### Volume per atom and band gap of crystals of space group Pnma

The table below lists 8 crystals of space group Pnma with their volume per atom and band gap. All values were calculated with LDA in the unnamed plane-wave code.

```
crystal  volume per atom (Å³)  band gap (eV)
SnSe                     25.1            0.4
BaZrS3                   23.7            0.8
Sb2S3                    22.7            1.1
SnS                      22.7            0.7
ZrP2                     16.0            0.0
PtGe                     15.8            0.0
NiSi                     11.5            0.0
Ni2Si                    10.3            0.0
```

In most cases, the crystal with the larger volume per atom also has the larger band gap. SnSe and Sb2S3 go against this tendency. With a volume per atom of 25.1 Å³, SnSe is above Sb2S3 (22.7 Å³), while the band gap of SnSe, 0.4 eV, is smaller than that of Sb2S3, 1.1 eV. Splitting the table helps here: the 3 crystals that contain sulfur have an average band gap of 0.9 eV, the other crystals one of 0.1 eV.